## Calculated elastic constant C13, elastic constant C12 and density for crystals of space group P3m1 that contain carbon

For 8 crystals of space group P3m1 that contain carbon, I give the elastic constant C13, elastic constant C12 and density below. These are calculated values, obtained with PET-OMAD-S as implemented in UPET.

| crystal | C13 (GPa) | C12 (GPa) | density (g/cm³) |
|---|---|---|---|
| Ti2VCN2 | 185.3 | 157.3 | 5.65 |
| Hf2TaC2N | 171.3 | 139.5 | 13.81 |
| Nb2Si4Ge3C3 | 60.7 | 111.4 | 4.67 |
| GeSn2Pb4C | 30.4 | 35.4 | 7.61 |
| Zr2VCN2 | 175.8 | 140.6 | 6.97 |
| Si2Ge2PbC | 34.5 | 53.5 | 6.40 |
| HfMoC | 124.8 | 108.2 | 11.51 |
| Hf2VCN2 | 164.8 | 138.6 | 11.65 |

Ti2VCN2 has the highest elastic constant C13 here (185.3 GPa), while GeSn2Pb4C has the lowest (30.4 GPa). The elastic constant C12 and the elastic constant C13 tend to rise together in this table.

Nb2Si4Ge3C3 and HfMoC do not fit the tendency. With 111.4 GPa against 108.2 GPa, Nb2Si4Ge3C3 has the higher elastic constant C12, while its elastic constant C13 of 60.7 GPa is lower than the 124.8 GPa of HfMoC. The series Ti2VCN2 185.3 GPa, Zr2VCN2 175.8 GPa, Hf2VCN2 164.8 GPa varies a single element down its group. The elastic constant C13 falls throughout.